For 17 hafnium vacancies in crystals that contain sulfur, the defect formation energy, outward shift of the neighbours and maximum shift of a host atom were calculated with PET-OMat-S+D3(BJ) using UPET, and the results are collected in the following table.

| crystal | crystal structure | defect | defect formation energy (eV) | mean outward shift of neighbours (Å) | max. shift of a host atom (Å) |
|---|---|---|---|---|---|
| Hf2Se3S | P-3m1 | Hf vacancy (next to 3 S and 3 Se), cell of 35 atoms | 6.7 | 0.27 | 1.934 |
| Hf5Se3S7 | P3m1 | Hf vacancy (site 3 of 5), cell of 44 atoms | 6.7 | 0.26 | 1.873 |
| Hf2SeS3 | P3m1 | Hf vacancy (next to 6 S), cell of 23 atoms | 7.6 | 0.25 | 1.248 |
| ZrHfSeS3 | P3m1 | Hf vacancy, cell of 23 atoms | 6.5 | 0.17 | 1.068 |
| Zr2Hf3SeS9 | Cm | Hf vacancy (next to 5 S and 1 Se), cell of 29 atoms | 6.8 | -0.01 | 0.997 |
| ZrHf3SeS7 | Cm | Hf vacancy (site 3 of 3), cell of 23 atoms | 7.1 | 0.02 | 0.919 |
| Hf2Sn2SeS7 | Cm | Hf vacancy, cell of 23 atoms | 6.2 | 0.04 | 0.912 |
| ZrHf3S8 | C2/m | Hf vacancy (site 2 of 2), cell of 23 atoms | 7.1 | 0.02 | 0.850 |
| HfS2 | CdI2 type | Hf vacancy, cell of 26 atoms | 2.1 | -0.04 | 0.847 |
| Hf3SeS5 | P31m | Hf vacancy, cell of 26 atoms | 7.8 | 0.07 | 0.623 |
| HfSeS | P2/m | Hf vacancy (next to 2 S and 4 Se), cell of 23 atoms | 7.8 | -0.07 | 0.232 |
| Hf3Se2S4 | P-3m1 | Hf vacancy (next to 6 S), cell of 35 atoms | 9.2 | -0.01 | 0.101 |
| HfSnSe3S | P3m1 | Hf vacancy, cell of 23 atoms | 7.0 | -0.06 | 0.079 |
| ZrHf2Se5S | P3m1 | Hf vacancy (site 2 of 2), cell of 35 atoms | 7.1 | -0.05 | 0.073 |
| ZrHfSe3S | P3m1 | Hf vacancy, cell of 23 atoms | 7.1 | -0.05 | 0.068 |
| ZrHf2Se3S3 | P3m1 | Hf vacancy (next to 6 Se), cell of 35 atoms | 7.0 | -0.05 | 0.068 |
| Hf3Se5S | P3m1 | Hf vacancy (site 3 of 3), cell of 62 atoms | 7.0 | -0.02 | 0.067 |

Of the crystals listed, the Hf vacancy in Hf2Se3S has the largest outward shift of the neighbours (0.27 Å), while the smallest outward shift of the neighbours belongs to the Hf vacancy in HfSeS (-0.07 Å). The maximum shift of a host atom and the outward shift of the neighbours broadly rise together. Where the maximum shift of a host atom is larger, the outward shift of the neighbours is usually larger too. The trend does not hold for every pair. For the Hf vacancy in HfSeS the maximum shift of a host atom is 0.232 Å, larger than the 0.067 Å of the Hf vacancy in Hf3Se5S, but the outward shift of the neighbours of the Hf vacancy in HfSeS is -0.07 Å, which is smaller than the -0.02 Å found for the Hf vacancy in Hf3Se5S.

Defect energies are stated for neutral defects, with atoms exchanged with the pure elements.